Table of crystals of the WC type with volume per atom, degree of spin polarisation near the Fermi level, lattice parameter c and density

What follows is a table of 12 crystals of the WC type. The volume per atom, degree of spin polarisation near the Fermi level, lattice parameter c and density in it were calculated at the PBE level with Quantum ESPRESSO.

```
crystal  volume per atom (Å³)  degree of spin polarisation (%)  c (Å)  density (g/cm³)
TiAl                   16.706                               15   4.64             3.72
VC                      9.314                                6   2.67             5.61
AlCo                   12.275                               23   3.80             5.81
FeNi                   11.300                               59   4.13             8.42
ZnCo                   12.250                               67   4.18             8.43
CoCu                   11.447                               67   4.25             8.88
CoAg                   14.608                               74   4.57             9.48
NiPd                   13.434                               84   4.23            10.20
CoPd                   13.451                               75   4.26            10.21
CuRh                   13.282                               21   4.31            10.40
NiAu                   14.701                               70   4.37            14.44
NiPt                   13.610                               77   4.26            15.48
```

In this set, NiPd has the highest degree of spin polarisation near the Fermi level, 84 %, and VC the lowest, 6 %. Density and degree of spin polarisation near the Fermi level broadly move in the same direction in this set: a higher density tends to come with a higher degree of spin polarisation near the Fermi level. Compare CuRh with ZnCo. Although CuRh has the higher density, 10.40 g/cm³ against 8.43 g/cm³, its degree of spin polarisation near the Fermi level of 21 % is lower than that of ZnCo, 67 %. Averaged over the 4 crystals that contain nickel, the degree of spin polarisation near the Fermi level comes to 72 %, compared with 44 % for the remaining ones. Compare NiPd and CuRh. Their density is almost equal, 10.20 g/cm³ and 10.40 g/cm³, while the degree of spin polarisation near the Fermi level is 84 % for NiPd and 21 % for CuRh.

PBE usually gives volumes slightly larger than measured, and so densities slightly too low.